This table holds 14 crystals of three elements. The volume per atom and density shown for each were calculated with HISS in the unnamed plane-wave code.

```
crystal      structure  volume per atom (Å³)  density (g/cm³)
Al2CoIr        Heusler                 12.20             10.4
PdPtSi2         Pmn2_1                 14.62             10.2
GaIn3N4          P-43m                 14.04              7.0
HgCdSe2             Cm                 28.68              6.8
NiSiGe          P4/nmm                 13.78              6.4
La3Sb2S          P-3m1                 31.55              6.1
SrCuO2            Cmcm                 13.72              5.5
SrRu2O6          P-31m                 13.31              5.3
Ti4C3O            Cmmm                  9.76              5.2
Sc3Sb2S          P-3m1                 22.43              5.1
ScCuTe2          I-42d                 30.78              4.9
ZnAl2Se4         I-42m                 23.81              4.3
MgZnSi    half-Heusler                 18.68              3.5
Sc3AlN4           Amm2                 13.69              3.3
```

The density ranges from 3.3 g/cm³ for Sc3AlN4 up to 10.4 g/cm³ for Al2CoIr. Among these crystals, knowing the volume per atom tells me little about the density. To get the density, I divide the mean atomic mass by the volume per atom. If the mass is in u and the volume in Å³, a factor of 1.6605 converts the result to g/cm³. A mean density of 4.4 g/cm³ holds for the 3 crystals that contain scandium, and one of 6.4 g/cm³ for all others.